## Lattice parameter a, Young's modulus and longitudinal speed of sound for a set of crystals of space group Pm that contain selenium

Below are 10 crystals of space group Pm that contain selenium. Their lattice parameter a, Young's modulus and longitudinal speed of sound come from Stillinger-Weber calculations run in LAMMPS.

```
crystal	a (Å)	Young's modulus (GPa)	longitudinal speed of sound (km/s)
Zn8TeSe2S5	6.8181	90	5.31
Zn3CdSeS3	6.4578	89	5.16
Zn2TeSe	7.2561	83	4.62
Zn8Te5Se2S	7.2438	81	4.67
ZnCd3Se4	6.8711	79	4.18
ZnCd2HgSe4	6.8871	71	3.84
Zn4Te3Se	6.9244	69	4.22
Zn3Cd3Te4Se2	7.5024	65	3.92
ZnHg3TeSe2S	7.3760	54	3.34
Hg6TeSe3S2	7.4499	51	3.13
```

As a tendency, the crystals with the higher longitudinal speeds of sound are also those with the higher Young's moduli, with some exceptions. One case against the tendency: Zn8Te5Se2S has a longitudinal speed of sound of 4.67 km/s and Zn2TeSe one of 4.62 km/s, but the Young's modulus of Zn8Te5Se2S (81 GPa) is lower than that of Zn2TeSe (83 GPa). The 3 crystals that contain mercury have a mean longitudinal speed of sound of 3.44 km/s, the others one of 4.58 km/s.